Calculations with PET-OMAD-S, carried out in UPET 0.3.1, provide the elastic constant C11, lattice parameter a and heat capacity at 300 K of the 12 crystals of space group I4/mmm that contain carbon listed in the table below.

```json
[
  {"crystal": "Ti2VCN2", "C11 (GPa)": 536.5, "a (Å)": 2.94, "isobaric heat capacity at 300 K (J/(K·mol of atoms))": 17.9},
  {"crystal": "ZrTa2C3", "C11 (GPa)": 471.2, "a (Å)": 3.19, "isobaric heat capacity at 300 K (J/(K·mol of atoms))": 18.6},
  {"crystal": "Ti2VC3", "C11 (GPa)": 465.0, "a (Å)": 3.00, "isobaric heat capacity at 300 K (J/(K·mol of atoms))": 17.5},
  {"crystal": "HfTi2CN2", "C11 (GPa)": 463.3, "a (Å)": 3.10, "isobaric heat capacity at 300 K (J/(K·mol of atoms))": 18.9},
  {"crystal": "HfTi2C3", "C11 (GPa)": 452.5, "a (Å)": 3.13, "isobaric heat capacity at 300 K (J/(K·mol of atoms))": 18.3},
  {"crystal": "ZrTi2C3", "C11 (GPa)": 439.1, "a (Å)": 3.15, "isobaric heat capacity at 300 K (J/(K·mol of atoms))": 18.3},
  {"crystal": "Zr2TaC3", "C11 (GPa)": 438.1, "a (Å)": 3.24, "isobaric heat capacity at 300 K (J/(K·mol of atoms))": 18.7},
  {"crystal": "Zr2HfCN2", "C11 (GPa)": 429.1, "a (Å)": 3.23, "isobaric heat capacity at 300 K (J/(K·mol of atoms))": 19.5},
  {"crystal": "ZrHf2C3", "C11 (GPa)": 419.5, "a (Å)": 3.27, "isobaric heat capacity at 300 K (J/(K·mol of atoms))": 19.4},
  {"crystal": "Zr2TiC3", "C11 (GPa)": 419.4, "a (Å)": 3.23, "isobaric heat capacity at 300 K (J/(K·mol of atoms))": 18.9},
  {"crystal": "Zr2HfC3", "C11 (GPa)": 416.6, "a (Å)": 3.29, "isobaric heat capacity at 300 K (J/(K·mol of atoms))": 19.2},
  {"crystal": "YC2", "C11 (GPa)": 187.6, "a (Å)": 3.62, "isobaric heat capacity at 300 K (J/(K·mol of atoms))": 18.8}
]
```

Among these crystals, the heat capacity at 300 K is highest for Zr2HfCN2 (19.5 J/(K·mol of atoms)) and lowest for Ti2VC3 (17.5 J/(K·mol of atoms)). On the whole, the heat capacity at 300 K is lower where the elastic constant C11 is higher. Zr2HfCN2 departs from this tendency: its elastic constant C11 is higher than that of YC2 (429.1 GPa against 187.6 GPa), yet its heat capacity at 300 K is higher (19.5 J/(K·mol of atoms) against 18.8 J/(K·mol of atoms)).